Calculated values of degree of spin polarisation near the Fermi level and formation energy are given below for 7 crystals of space group P-42m. All calculations were performed with PBEsol in VASP.

| crystal | degree of spin polarisation (%) | formation energy (eV/atom) |
|---|---|---|
| FeCuSe2 | 17.3 | -0.1120 |
| Co8SiN | 21.5 | 0.2777 |
| Co8GeN | 27.9 | 0.2905 |
| Co8PN | 27.9 | 0.2255 |
| Co8BN | 55.1 | 0.3659 |
| Ga2FeTe4 | 58.7 | -0.1098 |
| Ga2FeS4 | 100.0 | -0.5581 |

Of the listed crystals, Co8BN has the highest formation energy, at 0.3659 eV/atom, and Ga2FeS4 the lowest, at -0.5581 eV/atom. No consistent tendency links the formation energy to the degree of spin polarisation near the Fermi level among the listed crystals.